A table of 17 point defects in crystals that contain nitrogen is given below, with the maximum shift of a host atom and outward shift of the neighbours of each. These quantities were computed with SevenNet-0, and SevenNet 0.13.0 was used for the calculations.

| crystal | crystal structure | defect | max. shift of a host atom (Å) | mean outward shift of neighbours (Å) |
|---|---|---|---|---|
| AlN | zinc blende | N vacancy, cell of 31 atoms | 0.0 | 0.00 |
| Ti4C3N | R-3m | N-on-C antisite (site 1 of 2), cell of 32 atoms | 0.0 | 0.01 |
| HfN | rock salt | N vacancy, cell of 31 atoms | 0.1 | -0.08 |
| Si3Ge3N8 | Pm | Si-on-Ge antisite (site 1 of 3), cell of 28 atoms | 0.1 | -0.08 |
| ScAl5N6 | Cm | N vacancy (site 1 of 6), cell of 35 atoms | 0.1 | 0.04 |
| Hf2AlN | P6_3/mmc | N-on-Al antisite, cell of 32 atoms | 0.2 | -0.03 |
| Sc4InN3 | P6_3/mmc | N vacancy (site 2 of 2), cell of 47 atoms | 0.2 | 0.14 |
| ScInN2 | R-3m | Sc vacancy, cell of 27 atoms | 0.2 | 0.17 |
| Al2In5N7 | C2 | In vacancy (site 1 of 3), cell of 27 atoms | 0.2 | 0.17 |
| Lu3InN4 | C2/m | N vacancy (next to 2 In and 4 Lu), cell of 31 atoms | 0.2 | 0.04 |
| H4NF | P6_3mc | F vacancy, cell of 35 atoms | 0.3 | 0.24 |
| AlIn5N6 | P3m1 | In vacancy (site 1 of 5), cell of 35 atoms | 0.3 | 0.18 |
| Si3Ge2SnN8 | C2 | Ge vacancy, cell of 27 atoms | 0.3 | 0.13 |
| MgSiN2 | P3m1 | Si vacancy, cell of 35 atoms | 0.3 | 0.31 |
| Cu2NF | P-4m2 | F vacancy, cell of 31 atoms | 0.4 | 0.00 |
| AlInB4N6 | Cm | B vacancy (site 4 of 4), cell of 35 atoms | 0.4 | 0.35 |
| ZnGeAsN | P3m1 | Ge vacancy, cell of 35 atoms | 0.6 | 0.63 |

When the crystals are compared in pairs, the one with the larger maximum shift of a host atom usually also has the larger outward shift of the neighbours. An exception to this tendency is formed by the F vacancy in Cu2NF and the Sc vacancy in ScInN2. The maximum shift of a host atom of the F vacancy in Cu2NF is larger (0.4 Å against 0.2 Å), yet its outward shift of the neighbours (0.00 Å) is smaller than that of the Sc vacancy in ScInN2 (0.17 Å).